Using HSE06 in VASP, we computed the effective electron mass, density and mean nearest-neighbour distance of 7 crystals that contain bromine. The table summarizes what came out.

```
crystal              structure  electron mass (mₑ)  density (g/cm³)  mean nearest-neighbour distance (Å)
CsRb3Pb4Br12             Im-3m                0.22             4.30                                 3.22
CsRbPb2Br6              P4/mmm                0.22             4.38                                 3.22
RbPbBr3       cubic perovskite                0.22             4.22                                 3.22
LiPbBr3       cubic perovskite                0.59             3.66                                 3.20
Cs3RbPb4Br12             Im-3m                0.22             4.46                                 3.22
Na2InH4BrO4             P4/nmm                0.43             3.07                                 1.43
CsPbBr3       cubic perovskite                0.22             4.54                                 3.23
```

The density spans a range from 3.07 g/cm³ for Na2InH4BrO4 up to 4.54 g/cm³ for CsPbBr3. Sorting by mean nearest-neighbour distance and by density gives broadly similar orders, since crystals with a larger mean nearest-neighbour distance tend to have a higher density. The mean density is 4.42 g/cm³ among the 4 crystals that contain caesium and 3.65 g/cm³ among those that do not.

The calculations cover structures regardless of whether they can be made. Some of these crystals exist only on paper.